The table below gives the shear modulus, volume per atom, formation energy and minimum optical phonon frequency of 10 crystals of space group Pmn2_1, which I calculated with PET-OMAD-S in UPET 0.3.1.

```json
[
  {"crystal": "HfVB2", "shear modulus (GPa)": 169.87, "volume per atom (Å³)": 10.767, "formation energy (eV/atom)": -0.755, "min. optical phonon at Γ (cm⁻¹)": 149.3},
  {"crystal": "VWC", "shear modulus (GPa)": 140.70, "volume per atom (Å³)": 11.463, "formation energy (eV/atom)": -0.358, "min. optical phonon at Γ (cm⁻¹)": 122.6},
  {"crystal": "TiMoN", "shear modulus (GPa)": 120.60, "volume per atom (Å³)": 11.728, "formation energy (eV/atom)": -1.087, "min. optical phonon at Γ (cm⁻¹)": 157.5},
  {"crystal": "HfTiN", "shear modulus (GPa)": 110.02, "volume per atom (Å³)": 13.497, "formation energy (eV/atom)": -1.410, "min. optical phonon at Γ (cm⁻¹)": 111.4},
  {"crystal": "AgIrSi2", "shear modulus (GPa)": 59.96, "volume per atom (Å³)": 15.092, "formation energy (eV/atom)": -0.195, "min. optical phonon at Γ (cm⁻¹)": 76.8},
  {"crystal": "Pt2SiGe", "shear modulus (GPa)": 59.35, "volume per atom (Å³)": 15.496, "formation energy (eV/atom)": -0.623, "min. optical phonon at Γ (cm⁻¹)": 30.5},
  {"crystal": "Sc2Ru2SiGe", "shear modulus (GPa)": 46.76, "volume per atom (Å³)": 16.008, "formation energy (eV/atom)": -0.848, "min. optical phonon at Γ (cm⁻¹)": 101.2},
  {"crystal": "AuRhGe2", "shear modulus (GPa)": 44.67, "volume per atom (Å³)": 16.247, "formation energy (eV/atom)": -0.283, "min. optical phonon at Γ (cm⁻¹)": 57.6},
  {"crystal": "HfTiGe2", "shear modulus (GPa)": 69.05, "volume per atom (Å³)": 16.742, "formation energy (eV/atom)": -0.701, "min. optical phonon at Γ (cm⁻¹)": 93.8},
  {"crystal": "LiCuCl2", "shear modulus (GPa)": 7.69, "volume per atom (Å³)": 19.178, "formation energy (eV/atom)": -1.131, "min. optical phonon at Γ (cm⁻¹)": 36.3}
]
```

Crystals with a larger volume per atom mostly have a lower shear modulus. The tendency does not hold for HfTiGe2 and Pt2SiGe. Although HfTiGe2 has the larger volume per atom, 16.742 Å³ compared with 15.496 Å³, its shear modulus of 69.05 GPa is higher than the 59.35 GPa of Pt2SiGe. Among the 3 entries that contain hafnium, the shear modulus averages 116.31 GPa. The remaining crystals average 68.53 GPa. HfVB2 has the highest shear modulus in the table, at 169.87 GPa, and LiCuCl2 the lowest, at 7.69 GPa.